The formation energy and longitudinal speed of sound of 7 crystals with the zinc-blende structure are listed below. They were computed with MACE, using MACE-MPA-0.

| crystal | formation energy (eV/atom) | longitudinal speed of sound (km/s) |
|---|---|---|
| GeSn | 0.0246 | 3.7 |
| CdSe | -0.6374 | 3.3 |
| CdTe | -0.4919 | 3.0 |
| ZnS | -0.8177 | 5.3 |
| CdS | -0.6464 | 3.9 |
| HfN | -1.5178 | 4.9 |
| CdO | -1.1342 | 4.3 |

Of all crystals in the table, GeSn has the highest formation energy, at 0.0246 eV/atom. The lowest formation energy belongs to HfN, at -1.5178 eV/atom. As a tendency, the longitudinal speed of sound is lower in crystals whose formation energy is higher. This does not hold for every pair. Compare GeSn with CdSe. The formation energy is higher for GeSn (0.0246 eV/atom) than for CdSe (-0.6374 eV/atom). Still, the longitudinal speed of sound of GeSn is higher, at 3.7 km/s against 3.3 km/s. Along CdO -1.1342 eV/atom, CdS -0.6464 eV/atom, CdSe -0.6374 eV/atom, CdTe -0.4919 eV/atom, one element is replaced by the next one down its group. Each step raises the formation energy.